### Calculated longitudinal speeds of sound of crystals of four elements

We calculated the longitudinal speeds of sound of 14 crystals of four elements with PET-MAD-S 1.6, using UPET. The results are collected in the table. Unlike the other columns, the mean atomic mass is taken from the formula, not from the calculations.

```
crystal	structure	longitudinal speed of sound (km/s)	mean atomic mass (u)
Pt2Te2SeS	Pm	2.81	126.1
InAg9AuBi	Amm2	3.13	124.3
Pd2Sb2TeSe	P2_1	3.80	110.5
Ga6SbPTe4	C2/m	3.85	90.1
Cs2Pd2PtS4	Fmmm	2.68	89.1
GaInTeS2	Cc	3.22	75.3
Li4PbSe2I2	P4/mmm	3.08	71.9
SrTaNO2	Pmc2_1	5.77	62.9
Si4Ge4PbC	R3m	4.54	62.2
AlGaTeS2	P4_3	4.11	57.7
SrZnNF	P4/nmm	4.80	46.5
Sc2AlIn3N6	C2/m	7.47	45.4
Al6SbAs2P3	Pm	6.18	43.9
Li2TaNbO6	R3	5.98	38.4
```

The longitudinal speed of sound ranges from 2.68 km/s for Cs2Pd2PtS4 to 7.47 km/s for Sc2AlIn3N6. As a rule, the mean atomic mass is lower where the longitudinal speed of sound is higher, though the rule is not strict. Compare InAg9AuBi with Cs2Pd2PtS4. The longitudinal speed of sound of InAg9AuBi is higher (3.13 km/s against 2.68 km/s), while its mean atomic mass is higher (124.3 u against 89.1 u), contrary to the tendency. The 3 crystals that contain nitrogen have a mean longitudinal speed of sound of 6.01 km/s. For the others, the mean is 3.94 km/s.

Keep in mind that such calculations cannot tell us whether every one of these crystals can actually be made. Some are known only on paper.